We list below the volume per atom and density of 8 crystals of space group P4/nbm. None of these numbers is measured: all come from MACE-MPA-0 calculations run in MACE.

| crystal | volume per atom (Å³) | density (g/cm³) |
|---|---|---|
| HfTiO4 | 10.588 | 7.589 |
| SrCaRu2O6 | 12.207 | 5.793 |
| YNbO4 | 12.680 | 5.365 |
| BiVO4 | 13.050 | 6.870 |
| PtSi4 | 15.290 | 6.678 |
| PtGe4 | 18.616 | 8.663 |
| PtSn4 | 24.654 | 9.024 |
| PtBi4 | 29.000 | 11.807 |

The volume per atom is largest for PtBi4, at 29.000 Å³, and smallest for HfTiO4, at 10.588 Å³. There is a tendency for the density and the volume per atom to rise together: crystals with a higher density usually have a larger volume per atom. HfTiO4 and YNbO4 go against this. Although HfTiO4 has the higher density of the two (7.589 g/cm³ and 5.365 g/cm³), its volume per atom of 10.588 Å³ is smaller than the 12.680 Å³ of YNbO4. Dividing the mean atomic mass (in u) by the volume per atom (in Å³) and multiplying by 1.6605 gives the density in g/cm³. Consider the series PtSi4 15.290 Å³, PtGe4 18.616 Å³, PtSn4 24.654 Å³. Here one element is replaced by the next one down its group, and each time the volume per atom increases.